## Calculated volume per atom and density of crystals that contain niobium

Listed below are 6 crystals that contain niobium together with their volume per atom and density. Each value comes from a calculation with revPBE in VASP. revPBE usually gives volumes slightly larger than measured, and so densities slightly too low.

```json
[
  {"crystal": "NbIr", "structure": "P4/mmm", "volume per atom (Å³)": 16.34, "density (g/cm³)": 14.5},
  {"crystal": "TiNbAl4CuRu", "structure": "P-4m2", "volume per atom (Å³)": 15.49, "density (g/cm³)": 5.5},
  {"crystal": "Ta2Nb2TeC2S", "structure": "Pmm2", "volume per atom (Å³)": 15.15, "density (g/cm³)": 10.0},
  {"crystal": "KNbO3", "structure": "cubic perovskite", "volume per atom (Å³)": 13.27, "density (g/cm³)": 4.5},
  {"crystal": "ScNbO4", "structure": "P-4m2", "volume per atom (Å³)": 11.23, "density (g/cm³)": 5.0},
  {"crystal": "NbAlO4", "structure": "P-4m2", "volume per atom (Å³)": 10.40, "density (g/cm³)": 4.9}
]
```

- At the upper end of the density values is NbIr, with 14.5 g/cm³. At the lower end is KNbO3, with 4.5 g/cm³.
- In most cases, a larger volume per atom goes together with a higher density.
- Compare TiNbAl4CuRu and Ta2Nb2TeC2S: the volume per atom is larger for TiNbAl4CuRu (15.49 Å³ as opposed to 15.15 Å³), yet the density of TiNbAl4CuRu is lower, at 5.5 g/cm³ against 10.0 g/cm³.
- The density of a crystal follows from two quantities: the mean atomic mass and the volume per atom. Dividing the first, in u, by the second, in Å³, and multiplying by 1.6605 gives g/cm³.
- Splitting the table by whether the crystals contain oxygen gives 3 crystals with a mean density of 4.8 g/cm³, and a mean of 10.0 g/cm³ for the rest.